# Computed data for crystals of space group P-6m2: bulk modulus, longitudinal speed of sound and shear modulus

Listed below are the bulk modulus, longitudinal speed of sound and shear modulus of 16 crystals of space group P-6m2. All values were calculated with PET-OMat-S in UPET 0.3.1.

```
crystal,bulk modulus (GPa),longitudinal speed of sound (km/s),shear modulus (GPa)
RbCd6Au4,51,2.6,13.2
CaLiGa,26,4.1,14.5
Mg4As2Te,36,4.1,9.5
Ca3SiTe,35,4.2,13.8
Mn2CoCuGeSn,106,4.3,34.3
NdFeAgSi3,97,4.6,30.9
NiCu6Pt,160,4.6,50.7
WP2,114,5.0,63.8
Cr6GeSn,168,5.8,72.5
Ta2W3CN4,335,5.9,146.7
TaNi6Si4,194,6.0,74.2
MnFe2Pt,330,6.1,84.9
MnIn2FeO6,160,6.4,61.6
ZrTa4N5,308,6.6,198.2
TiMoSi2,160,6.9,78.3
Ti6CrAlC4,181,8.3,104.7
```

In the table, the highest bulk modulus belongs to Ta2W3CN4 (335 GPa) and the lowest bulk modulus to CaLiGa (26 GPa). As a tendency, a higher shear modulus is found together with a higher bulk modulus.

Compared with CaLiGa, RbCd6Au4 has the higher bulk modulus (51 GPa against 26 GPa), yet its shear modulus is lower, at 13.2 GPa against 14.5 GPa. The 3 crystals that contain tantalum have a mean bulk modulus of 279 GPa, the others one of 125 GPa.